**Bulk modulus, shear modulus and mean nearest-neighbour distance across a set of crystals that contain oxygen**

For this exercise we calculated the bulk modulus, shear modulus and mean nearest-neighbour distance of 15 crystals that contain oxygen with PET-OMAD-S, using UPET 0.3.1, and collected the results in the table. Mind that the mean atomic mass was not calculated in the same sense as the other columns: it is fixed by the chemical formula.

\begin{tabular}{lrrrrr}
\hline
crystal & structure & mean atomic mass (u) & bulk modulus (GPa) & shear modulus (GPa) & mean nearest-neighbour distance (Å) \\
\hline
ReWO6 & P4/mmm & 58.26 & 241.6 & 127.61 & 1.8754 \\
La3Ge2N3O4 & Immm & 55.67 & 211.9 & 110.88 & 2.1062 \\
CoAgO2 & P6\_3/mmc & 49.70 & 176.3 & 63.40 & 1.9480 \\
BaTiO3 & cubic perovskite & 46.64 & 170.7 & 110.22 & 2.1519 \\
Sr2ScVO6 & P4/mmm & 36.71 & 155.6 & 91.63 & 2.0671 \\
GaAgO2 & R-3m & 52.40 & 147.6 & 46.18 & 2.0181 \\
WMoO5 & Cmmm & 51.40 & 147.2 & 55.56 & 1.8621 \\
Sr3CaZn2W2O12 & P1 & 49.67 & 143.2 & 57.32 & 2.0433 \\
WMoO6 & P4/nmm & 46.97 & 140.9 & 80.66 & 1.8160 \\
LuTaO4 & C2/c & 69.99 & 138.3 & 63.82 & 1.9613 \\
ZnCdC2O6 & R-3 & 29.78 & 113.8 & 43.12 & 1.4728 \\
NaMoSO & R3m & 41.75 & 97.5 & 49.51 & 2.2633 \\
Bi2SeO2 & I4/mmm & 105.79 & 84.0 & 30.53 & 2.5032 \\
Si2GeO6 & C2 & 24.98 & 34.2 & 33.26 & 1.6390 \\
Na8S3O & Pm-3m & 24.67 & 31.2 & 17.28 & 2.6223 \\
\hline
\end{tabular}

The shear modulus is highest for ReWO6, at 127.61 GPa, and lowest for Na8S3O, at 17.28 GPa. In most cases, the crystal with the higher shear modulus also has the higher bulk modulus. The tendency does not hold for LuTaO4 and GaAgO2. The shear modulus of LuTaO4 is higher, 63.82 GPa against 46.18 GPa, but its bulk modulus, 138.3 GPa, is lower than that of GaAgO2, 147.6 GPa.

Calculations of this kind do not tell us whether all of these crystals can be made, and some of them exist only on paper.